# Films that contain zirconium: electron affinity and minimum direct gap from calculation

All values of electron affinity and minimum direct gap in this table come from HSE06@PBE calculations performed with GPAW on 12 films that contain zirconium. All crystal structures were relaxed beforehand with LDA.

| crystal | crystal structure | film | electron affinity (eV) | minimum direct gap (eV) |
|---|---|---|---|---|
| Cs2ZrF6(10-10) | P-3m1 | 16.1 Å | 0.54 | 8.5 |
| CaZrO3(11-20) | P3m1 | 7.1 Å | 0.89 | 4.9 |
| ZrO2(100) | P4_2/nmc | 10.7 Å | 1.45 | 5.4 |
| ZrSO(001) | P2_13 | 8.5 Å | 2.17 | 3.4 |
| ZrHfO4(001) | P2_1/c | 5.3 Å | 2.55 | 5.4 |
| ZrSiO4(110) | I4_1/amd | 7.0 Å | 2.74 | 6.3 |
| Li2ZrMoO6(11-20) | R-3 | 5.1 Å | 2.82 | 5.3 |
| ZrSi3O8(010) | Cmmm | 9.4 Å | 3.37 | 4.5 |
| Zr2TeSO2(100) | P2_1 | 5.8 Å | 3.47 | 2.1 |
| ZrPbS3(010) | Pnma | 5.6 Å | 3.47 | 2.6 |
| Zr2SN2(11-20) | P6_3/mmc | 7.1 Å | 3.53 | 2.7 |
| ZrSnS4(110) | Imma | 10.2 Å | 4.72 | 2.0 |

With 8.5 eV, Cs2ZrF6(10-10) shows the largest minimum direct gap in the table, while the smallest minimum direct gap, 2.0 eV, belongs to ZrSnS4(110). Crystals with a larger minimum direct gap tend to have a smaller electron affinity. One deviation concerns ZrSiO4(110) and CaZrO3(11-20), where the minimum direct gap is larger for ZrSiO4(110) (6.3 eV, compared with 4.9 eV for CaZrO3(11-20)) but the electron affinity of ZrSiO4(110) (2.74 eV) is larger than that of CaZrO3(11-20) (0.89 eV). A mean minimum direct gap of 2.6 eV is found for the 5 entries that contain sulfur, while the remaining entries give 5.8 eV.